Screening of point defects in crystals that contain nitrogen by change in volume per atom, gap between filled and empty levels and maximum atomic spin moment

Using the unnamed code with HSE06, we computed the change in volume per atom, gap between filled and empty levels and maximum atomic spin moment for a set of 9 point defects in crystals that contain nitrogen, listed in the table that follows.

```
crystal    crystal structure                      defect  change in volume (%)  gap between filled and empty levels (eV)  max. spin moment of an atom (μB)
BN                  wurtzite  Fe-doped, cell of 72 atoms                  2.49                                     2.966                             3.622
GaN                 wurtzite  Pt-doped, cell of 36 atoms                  1.46                                     1.733                             1.248
CuPN2                  I-42d  Pt-doped, cell of 32 atoms                  1.72                                     1.593                             0.582
Mg3BN3              P6_3/mmc                    16.7% Ge                  2.07                                     1.233                             0.189
Mg2InSbN4             Pmn2_1  Na-doped, cell of 64 atoms                  0.99                                     1.231                             0.689
Si3N4                   P31c  Mg-doped, cell of 28 atoms                  3.39                                     1.127                             0.581
MgSiN2                Pna2_1                    12.5% Se                 12.06                                     1.097                             0.078
ZrZnN2                  P3m1  Ge-doped, cell of 36 atoms                  3.16                                     0.935                             0.266
Mg2AsN3               Cmc2_1   S-doped, cell of 48 atoms                  3.12                                     0.808                             0.215
```

- Among these crystals, Fe-doped BN has the largest gap between filled and empty levels, at 2.966 eV, while S-doped Mg2AsN3 has the smallest gap between filled and empty levels, at 0.808 eV.
- The maximum atomic spin moment and the gap between filled and empty levels follow each other fairly well. A larger maximum atomic spin moment usually means a larger gap between filled and empty levels.
- An exception to this trend shows up with Mg-doped Si3N4 and Mg3BN3 with 16.7% Ge. Although Mg-doped Si3N4 has the larger maximum atomic spin moment of the two (0.581 μB against 0.189 μB), its gap between filled and empty levels is smaller, at 1.127 eV against 1.233 eV.
- S-doped Mg2AsN3 does not follow the tendency either. Its maximum atomic spin moment of 0.215 μB is larger than the 0.078 μB of MgSiN2 with 12.5% Se, while its gap between filled and empty levels of 0.808 eV is smaller than that of MgSiN2 with 12.5% Se, which is 1.097 eV.
- The mean gap between filled and empty levels is 1.092 eV among the 4 crystals that contain magnesium and 1.671 eV among the rest.